# The volume per atom and maximum zone-centre phonon frequency without LO shift of crystals with the rock-salt structure

The table lists the volume per atom and maximum zone-centre phonon frequency without LO shift of 7 crystals with the rock-salt structure, calculated with r2SCAN+D3(BJ) in GPAW 26.7.0.

\begin{tabular}{lrr}
\hline
crystal & volume per atom (Å³) & max. phonon at Γ, no LO shift (cm⁻¹) \\
\hline
NaI & 32.7 & 127 \\
RbCl & 35.1 & 126 \\
InTe & 29.4 & 89 \\
AgCl & 20.8 & 129 \\
NaBr & 25.6 & 152 \\
CsCl & 41.8 & 107 \\
NaCl & 21.4 & 190 \\
\hline
\end{tabular}

Of all entries, the highest maximum zone-centre phonon frequency without LO shift belongs to NaCl (190 cm⁻¹) and the lowest maximum zone-centre phonon frequency without LO shift to InTe (89 cm⁻¹). Where the volume per atom is larger, the maximum zone-centre phonon frequency without LO shift is usually lower. RbCl has a larger volume per atom than InTe (35.1 Å³ against 29.4 Å³), yet its maximum zone-centre phonon frequency without LO shift is higher, at 126 cm⁻¹ against 89 cm⁻¹. The maximum zone-centre phonon frequency without LO shift decreases steadily down the group in the series NaCl 190 cm⁻¹, NaBr 152 cm⁻¹, NaI 127 cm⁻¹.